### Calculated surface energy and mean nearest-neighbour distance of films that contain boron

Listed below are the surface energy and mean nearest-neighbour distance of 8 films that contain boron, as calculated in UPET 0.3.1 with PET-OMAD-S.

| crystal | crystal structure | film | surface energy (J/m²) | mean nearest-neighbour distance (Å) |
|---|---|---|---|---|
| GaInBAs3(11-20) | P3m1 | 7.8 Å | 0.331 | 2.28 |
| VZn2BAs4(100) | I-4 | 13.4 Å | 0.959 | 2.22 |
| ScB2(11-20) | P6/mmm | 4.7 Å | 3.127 | 1.95 |
| AlB2(10-11) | P6/mmm | 12.2 Å | 1.683 | 1.91 |
| MoB4(110) | Immm | 15.2 Å | 2.278 | 1.85 |
| GaBSbN(11-20) | P3m1 | 8.6 Å | 0.238 | 1.79 |
| LiBC(11-20) | P6_3/mmc | 6.9 Å | 2.991 | 1.73 |
| AlBAsN(11-20) | R3m | 6.5 Å | 1.188 | 1.72 |

Of the crystals in the table, GaInBAs3(11-20) has the largest mean nearest-neighbour distance (2.28 Å) and AlBAsN(11-20) the smallest (1.72 Å). Within this table, the mean nearest-neighbour distance and the surface energy show no clear relation to each other. Although the mean nearest-neighbour distance of LiBC(11-20) (1.73 Å) is close to that of AlBAsN(11-20) (1.72 Å), the two differ markedly in surface energy, with 2.991 J/m² and 1.188 J/m².